Computed mean nearest-neighbour distance and density across crystals of two elements

For 9 crystals of two elements, we calculated mean nearest-neighbour distance and density with MACE-MPA-0, using MACE. The results are given in the following table. Unlike the other columns, the mean atomic mass is taken from the formula and not from the calculations.

| crystal | structure | mean nearest-neighbour distance (Å) | density (g/cm³) | mean atomic mass (u) |
|---|---|---|---|---|
| AlCo3 | P-3m1 | 2.4722 | 7.253 | 50.95 |
| IrRu | P3m1 | 2.6689 | 17.249 | 146.64 |
| PtBi4 | P4/nbm | 2.9595 | 11.807 | 206.20 |
| Mn2Fe3 | Fmmm | 2.4297 | 8.238 | 55.48 |
| Ru5Re3 | Pmm2 | 2.6847 | 15.440 | 133.00 |
| KPb3 | Cu3Au type | 3.5830 | 8.433 | 165.17 |
| ErSc | WC type | 3.3285 | 6.400 | 106.11 |
| ScCu2 | I4/mmm | 2.6891 | 6.264 | 57.35 |
| In3Ru | P4_2/mnm | 2.6852 | 8.126 | 111.38 |

Of all entries, ScCu2 shows the lowest density, 6.264 g/cm³, and IrRu the highest, 17.249 g/cm³. When the crystals are compared pairwise, the one with the higher mean atomic mass mostly has the higher density too. An exception is found in PtBi4 and IrRu. The mean atomic mass is 206.20 u for PtBi4 and 146.64 u for IrRu, so PtBi4 has the higher mean atomic mass, while its density, 11.807 g/cm³, is lower than that of IrRu, 17.249 g/cm³. PtBi4 is less dense than IrRu even though its atoms are heavier. The reason is that they take up more room, with a volume per atom of 29.000 Å³ against 14.117 Å³, and density is the mean atomic mass divided by the volume per atom. Among the entries, 3 contain ruthenium. Their mean density is 13.605 g/cm³, compared with 8.066 g/cm³ for the rest.